## Crystals of three elements: calculated density, minimum optical phonon frequency and Debye temperature

We report the density, minimum optical phonon frequency and Debye temperature of 7 crystals of three elements, calculated at the PBEsol level with VASP.

| crystal | structure | density (g/cm³) | min. optical phonon at Γ (cm⁻¹) | elastic Debye temperature (K) |
|---|---|---|---|---|
| In2CdS4 | spinel | 4.883 | 46 | 256.1 |
| In3P2N | P3m1 | 5.312 | 45 | 287.9 |
| YNiBi | half-Heusler | 9.078 | 152 | 292.1 |
| NiCu2Ru | I4/mmm | 10.100 | 168 | 372.7 |
| GaRu2P | P2_1 | 9.343 | 131 | 424.0 |
| ScAlO3 | P3m1 | 3.601 | 132 | 569.6 |
| Mg2FeH6 | Fm-3m | 2.885 | 222 | 813.5 |

Of the crystals considered, Mg2FeH6 has the highest Debye temperature, at 813.5 K, whereas In2CdS4 has the lowest, at 256.1 K. In broad terms, the minimum optical phonon frequency tends to be higher where the Debye temperature is higher. One exception is GaRu2P relative to YNiBi. The Debye temperature is 424.0 K for GaRu2P and 292.1 K for YNiBi, but the minimum optical phonon frequency of GaRu2P, 131 cm⁻¹, is lower than the 152 cm⁻¹ of YNiBi. Another deviation concerns ScAlO3 and NiCu2Ru. Although the Debye temperature of ScAlO3 is higher (569.6 K versus 372.7 K), its minimum optical phonon frequency is lower (132 cm⁻¹ versus 168 cm⁻¹). The Debye temperature of In3P2N (287.9 K) is very close to that of YNiBi (292.1 K), whereas their minimum optical phonon frequencies are distinctly different, at 45 cm⁻¹ and 152 cm⁻¹ respectively.